Computed band gaps for crystals that contain gold

I calculated the band gaps of 6 crystals that contain gold with PBEsol+U in VASP and list the results in the table below. Before these calculations, I relaxed the crystal structures with a different method, PBEsol. Unlike the other columns, the mean atomic mass requires no calculation and is derived from the formula alone.

```
crystal     structure  mean atomic mass (u)  band gap (eV)
NaAuRe2O8         I-4                 60.03          1.182
CuAuRe2O8         I-4                 63.41          1.103
Ag2AuCl3         Cmcm                 86.51          0.156
Gd2GaAu2Bi      P-6m2                164.52          0.000
InAuO            Cmme                109.26          0.000
MgGaAu          P-62m                 97.00          0.000
```

A higher mean atomic mass mostly goes along with a smaller band gap in this set. I find a mean band gap of 0.762 eV for the 3 crystals that contain oxygen, and of 0.052 eV for all others.